Crystals that contain lithium and their calculated mean nearest-neighbour distance, band gap and density

The following table gives the calculated mean nearest-neighbour distance, band gap and density for each of 9 crystals that contain lithium. All values were obtained with PBE in VASP.

\begin{tabular}{lrrrr}
\hline
crystal & structure & mean nearest-neighbour distance (Å) & band gap (eV) & density (g/cm³) \\
\hline
Li4GeS3O & Cmc2\_1 & 2.06 & 1.85 & 2.375 \\
Li3Zn2SbO6 & C2/m & 2.08 & 2.45 & 5.102 \\
Li3LaCS & P3m1 & 2.38 & 1.62 & 3.780 \\
KLiO & half-Heusler & 2.54 & 2.32 & 2.046 \\
Li3P & Fm-3m & 2.57 & 1.52 & 1.648 \\
Li2ScTaRh4 & R-3m & 2.62 & 0.00 & 9.236 \\
Li2Ag5 & C2/m & 2.78 & 0.00 & 7.713 \\
K2LiAs & Cmcm & 2.96 & 0.64 & 2.131 \\
LiMg2 & P6\_3/mmc & 3.06 & 0.00 & 1.419 \\
\hline
\end{tabular}

Of the crystals in the table, LiMg2 has the largest mean nearest-neighbour distance, at 3.06 Å, and Li4GeS3O the smallest, at 2.06 Å. The band gap and the mean nearest-neighbour distance tend to move in opposite directions: where the band gap is larger, the mean nearest-neighbour distance is mostly smaller. The tendency does not hold in every case. Compare K2LiAs and Li2ScTaRh4: the former has the larger band gap (0.64 eV against 0.00 eV), but its mean nearest-neighbour distance is larger (2.96 Å against 2.62 Å).

PBE usually gives volumes slightly larger than measured, and hence densities slightly too low.